**A table of minimum optical phonon frequency and mean nearest-neighbour distance for crystals that contain tellurium**

We calculated the minimum optical phonon frequency and mean nearest-neighbour distance of 16 crystals that contain tellurium with LDA, using CP2K 2026.2, and collected the results in the table.

| crystal | min. optical phonon at Γ (cm⁻¹) | mean nearest-neighbour distance (Å) |
|---|---|---|
| Cd2Si2Te3S3 (C2/m) | -147 | 2.47 |
| Mo2TeSeS2 (P3m1) | 32 | 2.49 |
| MnCoTe (half-Heusler) | 188 | 2.49 |
| ZnCdTeSe (R3m) | 39 | 2.52 |
| Hg2TeS (R3m) | 18 | 2.59 |
| Mo2Te3Se (P3m1) | 26 | 2.65 |
| Ge4TeSe3 (R3m) | 58 | 2.65 |
| In2TeSe (R3m) | 36 | 2.72 |
| Hg3SiTe (Pmmm) | 27 | 2.73 |
| Cd2TeS (P4/mmm) | -52 | 2.85 |
| In3Te4 (Fd-3m) | 17 | 2.87 |
| Ge2As2Te5 (P-3m1) | -50 | 2.87 |
| Bi2TeSeS (R3m) | 43 | 2.88 |
| Sb4Te4SeS (P2/m) | 48 | 2.94 |
| Bi2Te2S (R-3m) | 42 | 2.99 |
| Bi2SbTe2S (P-3m1) | 54 | 3.03 |

Sorting by mean nearest-neighbour distance does not sort the crystals by minimum optical phonon frequency in any clear way, so the two seem unrelated in this table. The highest minimum optical phonon frequency in the table belongs to MnCoTe (188 cm⁻¹), the lowest to Cd2Si2Te3S3 (-147 cm⁻¹).

A negative value in this phonon table marks an imaginary frequency, and an imaginary frequency means the structure is unstable in this form.